### The elastic constant C12 and elastic constant C11 of crystals of space group P-43m

For 11 crystals of space group P-43m, the elastic constant C12 and elastic constant C11 were calculated with MACE-MPA-0 using MACE, and the results are given in the following table.

```
crystal	C12 (GPa)	C11 (GPa)
Na3TaS4	3	14.11
Na3CuBr4	17	18.69
Na3CuI4	14	18.74
Na3CuCl4	21	26.14
GeSn3Pb4	24	36.99
NbAg3S4	10	47.19
InRuF4	61	66.55
Nb2Cd3As4	47	81.91
Ca3ZnO4	65	91.14
Ga3In5Ni4	55	120.45
Mg3Ni3P4	77	125.46
```

The elastic constant C12 and the elastic constant C11 generally rose together: a higher elastic constant C12 mostly went with a higher elastic constant C11. This tendency did not hold for Na3CuBr4 and NbAg3S4. Although Na3CuBr4 had the higher elastic constant C12 (17 GPa against 10 GPa), its elastic constant C11 of 18.69 GPa was lower than the 47.19 GPa of NbAg3S4.